# Computed density and minimum direct gap for selected crystals of space group P4/mmm that contain oxygen

For this exercise, the density and minimum direct gap of 11 crystals of space group P4/mmm that contain oxygen were calculated with WC, using SIESTA 5.4.2, and collected in the table below. The mean atomic mass needed no calculation of the kind described above, since it followed from the formula alone.

```
crystal    density (g/cm³)  mean atomic mass (u)  minimum direct gap (eV)
ScTaPb2O6             9.21                  73.6                     1.89
YTaPb2O6              8.95                  78.0                     1.48
TiSnPb2O6             8.64                  67.7                     1.84
ZrSnPb2O6             8.53                  72.0                     2.26
ZrTiPb2O6             8.13                  64.9                     1.65
Ba2ZrHfO6             7.30                  64.0                     3.40
Ba2ZrTiO6             6.18                  51.0                     2.01
BaSrTi2O6             5.68                  41.7                     2.03
BaSrO2                5.60                  64.2                     2.09
NaCuO                 4.09                  34.2                     1.26
MgScNO                3.89                  24.8                     0.79
```

The table showed a tendency for the density to be higher in crystals whose mean atomic mass was higher. Comparing BaSrO2 with Ba2ZrTiO6 gave a counterexample. The mean atomic mass of BaSrO2, 64.2 u, was higher than that of Ba2ZrTiO6, 51.0 u, whereas its density, 5.60 g/cm³, was lower than the 6.18 g/cm³ found for Ba2ZrTiO6.

For BaSrO2 the mean atomic mass was higher than for Ba2ZrTiO6, but the density was lower. The volume per atom explained this: 19.052 Å³ for BaSrO2, 13.702 Å³ for Ba2ZrTiO6. With density equal to mean atomic mass over volume per atom, the larger volume gave BaSrO2 the lower value. The highest density in the table belonged to ScTaPb2O6, at 9.21 g/cm³, while MgScNO had the lowest density, at 3.89 g/cm³.